Exercise on crystals that contain carbon: Fermi velocities

For this exercise we calculated the Fermi velocities of 14 crystals that contain carbon with PBE, using ABINIT 10.8.3, and collected the results in the table. Each crystal structure was first relaxed with PBEsol, and the calculations started from these geometries. Mind that the mean atomic mass was not calculated in the same sense as the other columns: it is fixed by the chemical formula.

```
crystal  structure  mean atomic mass (u)  mean Fermi velocity (×10⁵ m/s)
HfNbCN      P4/mmm                    74                            8.22
VPbCO         P3m1                    72                            5.59
TiRuCN        P3m1                    44                            2.94
TiTaCN        P3m1                    64                            2.59
TaSiC2        P3m1                    58                            3.30
TaNbC2        Pmm2                    74                            3.52
TiNbCN      P4/mmm                    42                            7.50
Ta2C     CdI2 type                   125                            4.29
TaNbCN         R3m                    75                            7.87
TiVC2       P4/mmm                    31                            4.48
NbVC2         R-3m                    42                            4.83
TiNbC2        R-3m                    41                            6.18
HfTaCN         R3m                    96                            7.87
NbC        WC type                    52                            3.72
```

In this table the mean atomic mass and the Fermi velocity show no clear relation to each other. The Fermi velocity ranges from 2.59 ×10⁵ m/s for TiTaCN to 8.22 ×10⁵ m/s for HfNbCN. Compare TaNbC2 and TaNbCN. The mean atomic mass hardly differs (74 u against 75 u), while the Fermi velocity differs clearly (3.52 ×10⁵ m/s against 7.87 ×10⁵ m/s).